Computed distance to the site's neighbours and change in volume per atom for a set of gold-doped crystals

For 8 gold-doped crystals, the table reports distance to the site's neighbours and change in volume per atom as obtained from calculations with PBEsol. These calculations were carried out in Quantum ESPRESSO.

```
crystal	crystal structure	defect	mean distance to neighbours (Å)	change in volume (%)
Nb3Pt	Pm-3n	Au-doped, cell of 32 atoms	2.8896	0.4
ScPdSb	Imm2	Au-doped, +0.75% biaxial strain in the (110) plane, cell of 24 atoms	2.7894	0.5
WMo7	Im-3m	Au-doped, cell of 32 atoms	2.7794	0.3
CdTe	I-4m2	Au-doped, +0.75% biaxial strain in the (001) plane, cell of 32 atoms	2.7142	-0.9
Cu2HgSiTe4	I-42m	Au-doped, cell of 40 atoms	2.7126	-1.0
CdS	wurtzite	Au-doped, cell of 36 atoms	2.4543	-0.7
Cd2HgS3	I-4m2	Au-doped, cell of 30 atoms	2.4493	-1.1
ZnCl2	I-42d	Au-doped, cell of 30 atoms	2.4055	7.8
```

The table shows no clear relation between the change in volume per atom and the distance to the site's neighbours. The 3 crystals that contain cadmium have a mean distance to the site's neighbours of 2.5393 Å. The remaining crystals average 2.7153 Å.